The following table holds calculated values. It gives the band gap, density and lattice parameter a for 16 crystals of space group P3m1 that contain selenium. The calculations used HSE06 in VASP 6.6.1. Mean atomic mass comes directly from the formula. The calculations do not produce it.

```
crystal     mean atomic mass (u)  band gap (eV)  density (g/cm³)   a (Å)
Mg5HgSe2S4                  50.7            2.2             3.46  4.1223
Mn5HgSe2S4                  63.5            1.2             4.30  4.1298
Zn3Se2S                     64.4            2.5             4.84  3.9663
MgZnPbSe3                   89.0            1.8             5.11  4.1865
Zn5HgSe2S4                  67.8            1.9             5.12  3.9519
ZnSnPbSe3                  104.7            1.2             5.29  4.0499
ZnCdSe2                     83.9            1.6             5.36  4.1741
Cd5HgSe2S4                  87.4            1.3             5.41  4.2365
AlAgSe2                     73.2            1.9             5.68  3.7205
ZnBePbSe3                   86.4            0.9             5.73  3.9278
ZnCdPbSe3                  103.7            1.7             5.74  4.2435
MgSnPbSe3                   97.9            0.6             6.32  4.1595
ZnHgSeS                     94.3            1.2             6.38  4.1029
CdHgSeS                    106.0            0.8             6.40  4.2717
ZnHgPbSe3                  118.3            1.4             6.49  4.2581
Hg3Se2S                    132.0            0.0             7.72  4.3119
```

Among these crystals, the lattice parameter a is largest for Hg3Se2S (4.3119 Å). It is smallest for AlAgSe2 (3.7205 Å). In most cases, the crystal with the larger lattice parameter a also has the higher mean atomic mass. Mg5HgSe2S4 and ZnBePbSe3 form an exception. Mg5HgSe2S4 has the larger lattice parameter a of the two, with 4.1223 Å against 3.9278 Å. Its mean atomic mass, however, is lower, with 50.7 u against 86.4 u. Another counterexample involves ZnCdSe2 and ZnSnPbSe3. Of the two, ZnCdSe2 has the larger lattice parameter a: 4.1741 Å, while ZnSnPbSe3 has 4.0499 Å. Still, ZnCdSe2 has a mean atomic mass of 83.9 u, which is lower than the 104.7 u of ZnSnPbSe3. Consider the 4 crystals that contain cadmium. Their lattice parameter a has a mean of 4.2315 Å. The other crystals have a mean lattice parameter a of 4.0739 Å.